### Computed density and Fermi velocity for crystals of space group R3m that contain sulfur

Listed below are 6 crystals of space group R3m that contain sulfur together with their density and Fermi velocity, as calculated with PBEsol using Quantum ESPRESSO.

| crystal | density (g/cm³) | mean Fermi velocity (×10⁵ m/s) |
|---|---|---|
| MnAlSbS | 3.96 | 1.8 |
| LiVSO | 4.00 | 2.6 |
| MnHgSeS | 7.56 | 3.0 |
| MnCdSeS | 5.95 | 3.3 |
| InCuSO | 6.43 | 3.5 |
| InAgSeS | 6.80 | 4.0 |

The table shows a tendency for the density to be higher in crystals whose Fermi velocity is higher. The comparison of InCuSO with MnHgSeS departs from the trend: the Fermi velocity is 3.5 ×10⁵ m/s for InCuSO and 3.0 ×10⁵ m/s for MnHgSeS, but the density is 6.43 g/cm³ and 7.56 g/cm³, so InCuSO has the lower value. The highest density in the table belongs to MnHgSeS (7.56 g/cm³), the lowest to MnAlSbS (3.96 g/cm³).

Not all of these crystals are necessarily accessible in practice. The calculations do not address this, and some exist only on paper.